Maximum zone-centre phonon frequency without LO shift and elastic constant C11 of crystals that contain sodium

Calculations with SevenNet-0+D3(BJ) in SevenNet supply the maximum zone-centre phonon frequency without LO shift and elastic constant C11 of 8 crystals that contain sodium, which the following table sets side by side. The formula alone fixes the mean atomic mass, so this column is not a computed result.

```
crystal            mean atomic mass (u)  max. phonon at Γ, no LO shift (cm⁻¹)  C11 (GPa)
NaVS3 (R3c)                       34.02                                 448.6         80
NaLiBi2O6 (R32)                   54.39                                 616.7        178
NaSbS3 (R3c)                      48.19                                 303.8         68
NaTaO2 (P6_3/mmc)                 58.98                                 647.1        295
KNa4AuSb2 (R-3m)                  71.44                                 184.6         42
NaTaS3 (R3c)                      60.02                                 461.1         68
NaNbS3 (R3c)                      42.42                                 467.1         68
Na2TaNbO6 (R3)                    41.58                                 914.0        217
```

Crystals with a higher elastic constant C11 mostly have a higher maximum zone-centre phonon frequency without LO shift as well. The trend does not hold for NaVS3 and NaNbS3. The elastic constant C11 of NaVS3 (80 GPa) exceeds that of NaNbS3 (68 GPa), while the maximum zone-centre phonon frequency without LO shift of NaVS3 (448.6 cm⁻¹) is lower than the 467.1 cm⁻¹ of NaNbS3. Among the crystals, 3 contain oxygen. Their mean elastic constant C11 is 230 GPa, against 65 GPa for all the others. The elastic constant C11 ranges from 42 GPa for KNa4AuSb2 up to 295 GPa for NaTaO2.